Below you'll find minimum direct gaps for 7 crystals that contain tin. These are calculated values. I used VASP with SCAN. All crystal structures come from an earlier relaxation with PBE. The mean atomic mass isn't a calculated result. It follows from the formula.

| crystal | structure | minimum direct gap (eV) | mean atomic mass (u) |
|---|---|---|---|
| Si3SnO8 | C2/m | 3.75 | 27.58 |
| Si2GeSnO8 | P2/m | 2.76 | 31.29 |
| SiGe2SnO8 | Pmmm | 1.73 | 35.00 |
| SnSiO4 | P-42_1m | 2.30 | 35.13 |
| SnO2 | P3_221 | 2.26 | 50.24 |
| Si2Sn | I-4m2 | 0.53 | 58.29 |
| SrSnS3 | R3m | 0.59 | 60.50 |

There is a rough inverse trend. A larger minimum direct gap mostly comes with a lower mean atomic mass. The trend breaks for SnSiO4 and SiGe2SnO8. Their minimum direct gaps are 2.30 eV and 1.73 eV, their mean atomic masses 35.13 u and 35.00 u. So SnSiO4 has the larger minimum direct gap but a higher mean atomic mass.